**Calculated ionisation energy and band gap of films that contain lithium**

We ran PBEsol calculations in VASP for 9 films that contain lithium. The table gives the resulting ionisation energy and band gap for each of them.

| crystal | crystal structure | film | ionisation energy (eV) | band gap (eV) |
|---|---|---|---|---|
| Ba2LiReO6(110) | Fm-3m | 5.7 Å | 5.374 | 2.087 |
| Na2LiH3S3(100) | – | 11 Å, Li at the surface | 5.717 | 3.031 |
| LiAlF4(110) | – | 9 Å, F at the surface | 9.647 | 6.612 |
| LiInO2(100) | I4_1/amd | 4.3 Å | 5.550 | 1.871 |
| Li2Te(111) | antifluorite | 14.9 Å | 4.478 | 2.598 |
| Li3N(10-10) | P6/mmm | 9.4 Å | 2.859 | 0.917 |
| Li2Ga2Se3S(010) | Cm | 3.9 Å | 6.324 | 2.754 |
| Li3Sb(110) | Fm-3m | 6.9 Å | 4.136 | 0.620 |
| Na3LiS4(11-20) | P-6m2 | 4.3 Å | 3.883 | 1.651 |

- Among these crystals, LiAlF4(110) has the highest ionisation energy, at 9.647 eV, while Li3N(10-10) has the lowest ionisation energy, at 2.859 eV.
- There is a general tendency for a higher ionisation energy to come with a larger band gap, with some exceptions.
- Compare Li2Te(111) with LiInO2(100): the band gap is larger for Li2Te(111) (2.598 eV against 1.871 eV), while the ionisation energy is lower (4.478 eV against 5.550 eV).